I used the unnamed code with B3LYP to calculate the band gaps of 7 crystals that contain boron, and the table lists the results. The crystal structures were relaxed beforehand with a different method, PBE. I obtained the mean atomic mass from the formula, not from the calculations.

```
crystal            mean atomic mass (u)  band gap (eV)
ScBS3 (R-3c)                      30.39            2.8
ScBSO2 (Cc)                       23.96            4.7
Sc2B2S5O (C2)                     28.78            2.5
BAs (zinc blende)                 42.87            2.5
ScBS2O (Cc)                       27.18            3.6
ScBO3 (R-3c)                      20.75            6.4
In5BN6 (Pmm2)                     55.75            0.9
```

ScBO3 has the largest band gap in the table, at 6.4 eV, while In5BN6 has the smallest, at 0.9 eV. Where one crystal has a higher mean atomic mass than another, its band gap is in most cases smaller. ScBS3 does not fit this tendency: its mean atomic mass is higher than that of Sc2B2S5O (30.39 u against 28.78 u), yet its band gap is larger (2.8 eV against 2.5 eV). The 4 crystals that contain oxygen have a mean band gap of 4.3 eV, and the others one of 2.1 eV.